Surface energy and mean nearest-neighbour distance for films that contain germanium

Below are the surface energy and mean nearest-neighbour distance of 11 films that contain germanium, each obtained from a MACE-MPA-0+D3(BJ) calculation in MACE.

```
crystal	crystal structure	film	surface energy (J/m²)	mean nearest-neighbour distance (Å)
Ge3N4(0001)	P6_3/m	7.8 Å	2.08	1.80
SiGeN2O(010)	Cc	5.6 Å	1.90	1.68
ZnGeN2(100)	Pna2_1	10.9 Å	1.90	1.88
GeO2(100)	Pbcn	8.7 Å	1.88	1.85
Al2SiGeO7(010)	Cm	7.8 Å	1.84	1.73
Ge2SnN4(010)	P2_1/m	8.0 Å	1.74	1.84
Ge2N2O(010)	Cmc2_1	11.6 Å	1.68	1.79
GeSnO4(001)	P2_1/c	5.1 Å	1.47	1.88
ZrGeO4(100)	Cmmm	13.1 Å	1.00	1.92
Cu2GeS3(010)	Cc	11.3 Å	0.75	2.23
Ga2GeS(110)	I-42d	15.8 Å	0.70	2.40
```

- Where the surface energy is higher, the mean nearest-neighbour distance is usually smaller.
- Compare ZnGeN2(100) and Ge2N2O(010): surface energy 1.90 J/m² against 1.68 J/m², mean nearest-neighbour distance 1.88 Å against 1.79 Å. Despite the higher surface energy, ZnGeN2(100) has the larger mean nearest-neighbour distance.
- Of all entries, Ga2GeS(110) shows the largest mean nearest-neighbour distance (2.40 Å) and SiGeN2O(010) the smallest mean nearest-neighbour distance (1.68 Å).